For 15 crystals with the half-Heusler structure, the density of states near the Fermi level and Fermi velocity were calculated with LDA using SIESTA, and the values are given below. Relaxation of the crystal structures was carried out earlier with PBEsol. It should be kept in mind that the mean atomic mass is given by the formula alone.

```
crystal  DOS within 0.2 eV of the Fermi level (states/eV per atom)  mean Fermi velocity (×10⁵ m/s)  mean atomic mass (u)
HfCoSi                                                       1.673                            1.63                    89
AlCoNi                                                       1.673                            1.62                    48
CoMoSi                                                       1.589                            1.79                    61
AlCoPt                                                       1.342                            2.14                    94
VNiP                                                         0.893                            1.78                    47
VPtSi                                                        0.842                            1.72                    91
AlCoCu                                                       0.826                            3.06                    50
YGaPb                                                        0.730                            5.34                   122
YCdPb                                                        0.655                            5.13                   136
YZnPb                                                        0.606                            5.64                   120
CoPtSi                                                       0.527                            5.45                    94
NiPtSi                                                       0.513                            5.72                    94
LiMgSn                                                       0.426                            8.49                    50
PtIrSi                                                       0.297                           10.46                   138
MnNiSb                                                       0.252                            7.81                    78
```

A tendency is seen for the density of states near the Fermi level to fall as the Fermi velocity rises: a higher Fermi velocity mostly goes with a lower density of states near the Fermi level. Against the trend, a higher Fermi velocity is found for CoMoSi than for VPtSi (1.79 ×10⁵ m/s and 1.72 ×10⁵ m/s), whereas the density of states near the Fermi level of CoMoSi is higher: 1.589 states/eV per atom, compared with 0.842 states/eV per atom. For CoMoSi and VNiP, the Fermi velocities of 1.79 ×10⁵ m/s and 1.78 ×10⁵ m/s are close, whereas the densities of states near the Fermi level, 1.589 states/eV per atom and 0.893 states/eV per atom, are not.